Calculated c-axis lattice thermal conductivity at 300 K, formation energy and density of crystals of space group R3m

Table contents: c-axis lattice thermal conductivity at 300 K, formation energy and density of 10 crystals of space group R3m, from PET-OMat-S+D3(BJ) calculations performed with UPET 0.3.1.

```
crystal    c-axis lattice thermal conductivity at 300 K (W/(m K))  formation energy (eV/atom)  density (g/cm³)
ScAlN2                                                      54.51                       −1.53             3.36
Zn2BeS3                                                     19.51                       −0.92             3.71
Zn3BeSeS3                                                   18.58                       −0.85             4.22
Zn3CdSeS3                                                   10.82                       −0.76             4.65
Ga4In3As7                                                    9.70                       −0.21             5.37
Ga7Sb3As4                                                   10.42                       −0.17             5.38
Zn2HgS3                                                      1.20                       −0.61             5.52
YScIn2N4                                                     5.66                       −0.94             6.83
ScGaIn2N4                                                    2.97                       −0.48             7.20
WSe2                                                         2.32                       −0.55             9.47
```

Among the listed crystals, c-axis lattice thermal conductivity at 300 K is highest for ScAlN2 (54.51 W/(m K)) and lowest for Zn2HgS3 (1.20 W/(m K)). In most cases the density is lower where the c-axis lattice thermal conductivity at 300 K is higher. Compared with Zn2HgS3, ScGaIn2N4 has a higher c-axis lattice thermal conductivity at 300 K (2.97 W/(m K) against 1.20 W/(m K)), while its density is higher (7.20 g/cm³ against 5.52 g/cm³).